### Worked example: elastic constant C13 and mean nearest-neighbour distance of crystals that contain hafnium

We start from 17 crystals that contain hafnium. For each of them the table gives the elastic constant C13 and mean nearest-neighbour distance, calculated at the PET-OMat-S level with UPET 0.3.1.

\begin{tabular}{lrrr}
\hline
crystal & structure & C13 (GPa) & mean nearest-neighbour distance (Å) \\
\hline
HfSi5N8 & I-4 & 171.63 & 1.7661 \\
HfVN2 & P-6 & 121.36 & 2.0555 \\
Zr3Hf3N8 & R-3m & 133.97 & 2.1317 \\
Hf3Ti3N4 & R32 & 129.12 & 2.1581 \\
Hf2CrN3 & P-3m1 & 170.65 & 2.1768 \\
HfTi2C3 & P-3m1 & 138.99 & 2.2118 \\
HfTi3AlN3 & P-6m2 & 105.92 & 2.2216 \\
HfVSiC & R3m & 125.53 & 2.2498 \\
Hf5CN4 & I4/m & 118.05 & 2.2620 \\
Zr2Hf2N3 & R3m & 108.27 & 2.2639 \\
HfFe6Si6 & P6/mmm & 87.03 & 2.4082 \\
HfSiGe2 & P-4m2 & 67.86 & 2.4899 \\
HfNiGe & P6\_3mc & 84.48 & 2.5055 \\
Hf4As4C & I4/mmm & 56.34 & 2.5057 \\
Mg2ZrHfS6 & R3 & 47.69 & 2.5303 \\
ZrHfFe4 & P-6m2 & 64.09 & 2.6013 \\
ScHfSn & P4/nmm & 52.24 & 3.0092 \\
\hline
\end{tabular}

- In most cases, the crystal with the larger mean nearest-neighbour distance has the lower elastic constant C13.
- A counterexample is found in HfTi2C3 and HfVN2: 2.2118 Å against 2.0555 Å in mean nearest-neighbour distance, so HfTi2C3 has the larger mean nearest-neighbour distance, but 138.99 GPa against 121.36 GPa in elastic constant C13, so its elastic constant C13 is higher.
- The elastic constant C13 is highest for HfSi5N8, at 171.63 GPa, and lowest for Mg2ZrHfS6, at 47.69 GPa.